**Results for crystals of space group R3, lattice parameter a, minimum direct gap and formation energy**

The table below gives the lattice parameter a, minimum direct gap and formation energy of 14 crystals of space group R3, all calculated with r2SCAN+rVV10 in VASP.

```json
[
  {"crystal": "Ru4Si3Ge", "a (Å)": 6.671, "minimum direct gap (eV)": 0.37, "formation energy (eV/atom)": -0.5625},
  {"crystal": "PtIClO8", "a (Å)": 4.997, "minimum direct gap (eV)": 0.44, "formation energy (eV/atom)": 0.0537},
  {"crystal": "In5BN6", "a (Å)": 5.853, "minimum direct gap (eV)": 0.47, "formation energy (eV/atom)": -0.1688},
  {"crystal": "Ni2P2Se3S3", "a (Å)": 5.975, "minimum direct gap (eV)": 1.34, "formation energy (eV/atom)": -0.3755},
  {"crystal": "Mn2P2Se3S3", "a (Å)": 6.198, "minimum direct gap (eV)": 1.74, "formation energy (eV/atom)": -0.6201},
  {"crystal": "SnPb3O6", "a (Å)": 5.596, "minimum direct gap (eV)": 2.45, "formation energy (eV/atom)": -1.4167},
  {"crystal": "NbSn2BiO6", "a (Å)": 5.551, "minimum direct gap (eV)": 2.57, "formation energy (eV/atom)": -1.8532},
  {"crystal": "Na2TaNbO6", "a (Å)": 5.479, "minimum direct gap (eV)": 3.25, "formation energy (eV/atom)": -2.8343},
  {"crystal": "Ge3SnO6", "a (Å)": 5.042, "minimum direct gap (eV)": 3.57, "formation energy (eV/atom)": -1.5981},
  {"crystal": "Mg2TiSiO6", "a (Å)": 4.909, "minimum direct gap (eV)": 3.92, "formation energy (eV/atom)": -3.1710},
  {"crystal": "Mg2SiSnO6", "a (Å)": 5.017, "minimum direct gap (eV)": 4.47, "formation energy (eV/atom)": -2.7300},
  {"crystal": "Al5BN6", "a (Å)": 5.229, "minimum direct gap (eV)": 5.11, "formation energy (eV/atom)": -1.5457},
  {"crystal": "Mg2ZrSiO6", "a (Å)": 5.061, "minimum direct gap (eV)": 5.31, "formation energy (eV/atom)": -3.2305},
  {"crystal": "Mg2SiGeO6", "a (Å)": 4.842, "minimum direct gap (eV)": 5.68, "formation energy (eV/atom)": -2.7568}
]
```

PtIClO8 has the highest formation energy in the table (0.0537 eV/atom). The lowest formation energy belongs to Mg2ZrSiO6 (-3.2305 eV/atom). On the whole, the minimum direct gap is smaller where the formation energy is higher.

Al5BN6 and Na2TaNbO6 go against this. The formation energy of Al5BN6 is higher (-1.5457 eV/atom against -2.8343 eV/atom), but its minimum direct gap is larger (5.11 eV against 3.25 eV). Likewise, the formation energy of In5BN6 is higher than that of Ru4Si3Ge (-0.1688 eV/atom and -0.5625 eV/atom), yet its minimum direct gap is larger, with 0.47 eV for In5BN6 and 0.37 eV for Ru4Si3Ge. Split the table by whether the crystals contain magnesium: the 4 that do average -2.9721 eV/atom in formation energy, the others -1.0921 eV/atom.

These results say nothing about whether every crystal here can be made, and some exist only on paper.